The table below listed the shear modulus, bulk modulus and elastic constant C13 of 11 crystals that contain sodium, all calculated with PBEsol in VASP 6.6.1. Calculations of this kind did not show whether all of these crystals can be made, and some of them exist only on paper.

```
crystal              shear modulus (GPa)  bulk modulus (GPa)  C13 (GPa)
NaTiO2 (R-3m)                       88.0              134.47      60.38
NaLu2CuO4 (I-4m2)                   52.0              131.89      91.84
NaMg2AlSe4 (I-42m)                  11.4               38.77      37.27
NaLiCu2Se2 (P4mm)                   18.7               36.93      26.78
NaCdP (P6_3mc)                      16.2               32.57       5.89
Na2Li2SeS (R3m)                     12.7               31.79      24.95
NaIn3Sb2Te2 (P-4m2)                  8.6               30.49      23.21
BaNa2BrN (P4/mmm)                   21.1               30.28      11.50
NaReO4 (I4_1/a)                     13.5               28.57      21.82
Na3AsSe4 (P-42_1c)                   8.6               23.02      15.33
NaP3 (R-3m)                          1.7               13.40      10.38
```

The highest bulk modulus in the table belonged to NaTiO2, at 134.47 GPa, while NaP3 had the lowest bulk modulus, at 13.40 GPa. As a rule, though not without exceptions, the crystals with the higher elastic constant C13 were also those with the higher bulk modulus. One exception was NaReO4. Its elastic constant C13 of 21.82 GPa was higher than the 5.89 GPa of NaCdP, but its bulk modulus of 28.57 GPa was lower than the 32.57 GPa of NaCdP.